For 10 crystals that contain silicon, the volume per atom and density were calculated with PBEsol using the unnamed plane-wave code, and the results are given in the table.

| crystal | volume per atom (Å³) | density (g/cm³) |
|---|---|---|
| TiSi (zinc blende) | 23.4 | 2.7 |
| SiO2 (CdI2 type) | 9.3 | 3.6 |
| TiSi3 (Fm-3m) | 14.6 | 3.7 |
| SiO2 (Pbcn) | 7.7 | 4.3 |
| TiSi (Cmmm) | 14.1 | 4.5 |
| CoSi2 (P4/mmm) | 12.3 | 5.2 |
| ZrSi (rock salt) | 19.1 | 5.2 |
| CoSi (P6/mmm) | 12.2 | 5.9 |
| NiSi (R3) | 11.1 | 6.5 |
| Rh3Si2 (P-3m1) | 13.7 | 8.9 |

For the crystals considered here, volume per atom and density vary largely independently of each other. The density of a crystal follows from its mean atomic mass and its volume per atom, as the quotient of the two. Masses in u divided by volumes in Å³ are converted to g/cm³ by a factor of 1.6605. A mean density of 3.6 g/cm³ is obtained for the 3 crystals that contain titanium, and one of 5.7 g/cm³ for the rest.